# Band gaps of crystals of space group Cm that contain sulfur

Calculated values of band gaps are given for 8 crystals of space group Cm that contain sulfur. The calculations used HSE06@PBE in GPAW. Structures come from an earlier relaxation with PBEsol. Unlike the other columns, the mean atomic mass comes from the formula alone.

| crystal | band gap (eV) | mean atomic mass (u) |
|---|---|---|
| Hg4Pb4SeS7 | 1.7 | 121 |
| Cd4Pb4SeS7 | 1.9 | 99 |
| Zn4Pb4SeS7 | 2.5 | 87 |
| ZnCd4Se3S2 | 1.6 | 82 |
| Sn4TeSe2S5 | 0.5 | 77 |
| Ge3TeSeS | 0.6 | 76 |
| Lu2AlGaS5O | 2.0 | 62 |
| AlInS3 | 2.5 | 48 |

Sorting by band gap does not bring the mean atomic mass into any clear order.